We calculated the maximum atomic spin moments of 11 crystals that contain phosphorus. The method was PBE, and the program was VASP. We did not relax the structures again. They had been relaxed with PBEsol before. Note one point about the mean atomic mass. It is taken from the formula, not calculated.

| crystal | structure | max. spin moment of an atom (μB) | mean atomic mass (u) |
|---|---|---|---|
| FeP | Pnma | 0.61 | 43.4 |
| MnFeP2 | Pmn2_1 | 0.76 | 43.2 |
| MnCrP8 | C2 | 0.99 | 35.5 |
| NaMnP | P4/nmm | 1.42 | 36.3 |
| Mn2AsP | Pmn2_1 | 1.62 | 53.9 |
| LiVP3HO10 | C2 | 1.82 | 19.5 |
| LaCrPO | P4/nmm | 2.07 | 59.5 |
| Cr6As5P | R32 | 2.23 | 59.8 |
| Na4Cr4As3P | Pmm2 | 2.29 | 46.3 |
| Cr6Sb5P | R32 | 2.38 | 79.3 |
| MnCo2WP2 | Pmn2_1 | 2.69 | 69.8 |

The maximum atomic spin moment is largest for MnCo2WP2 (2.69 μB) and smallest for FeP (0.61 μB). In most cases, a crystal with a larger maximum atomic spin moment also has a higher mean atomic mass. This is a tendency, not a law. FeP and LiVP3HO10 are a counterexample. With 1.82 μB against 0.61 μB, LiVP3HO10 has the larger maximum atomic spin moment. But its mean atomic mass is lower: 19.5 u, against 43.4 u for FeP.